With PBE in VASP 6.6.1, the density and volume per atom were calculated for 8 crystals of space group P4/mmm. The table collects the results. No calculation is needed for the mean atomic mass, which follows from the formula alone.

| crystal | mean atomic mass (u) | density (g/cm³) | volume per atom (Å³) |
|---|---|---|---|
| TaAl3N4 | 39.74 | 7.1 | 9.3 |
| LiHfO2 | 54.36 | 8.8 | 10.2 |
| LiTlF4 | 47.89 | 6.4 | 12.5 |
| Be3S2 | 18.23 | 2.4 | 12.6 |
| ZnCd3Te4 | 114.13 | 6.8 | 27.7 |
| Mg3S2 | 27.41 | 1.6 | 27.9 |
| Sm3F2 | 97.82 | 5.7 | 28.4 |
| La2S | 103.29 | 4.3 | 40.1 |

Across the table, a lower density is mostly found in crystals whose volume per atom is larger. One exception is Sm3F2: its volume per atom is larger than that of Be3S2 (28.4 Å³ against 12.6 Å³), yet its density is higher, at 5.7 g/cm³ against 2.4 g/cm³. Heavier atoms make Sm3F2 denser than Be3S2, despite its larger volume per atom. The mean atomic mass is 97.82 u for Sm3F2 and 18.23 u for Be3S2. The largest volume per atom in the table belongs to La2S, at 40.1 Å³, and the smallest to TaAl3N4, at 9.3 Å³. ZnCd3Te4 and Mg3S2 have nearly the same volume per atom (27.7 Å³ and 27.9 Å³) but clearly different density: 6.8 g/cm³ against 1.6 g/cm³.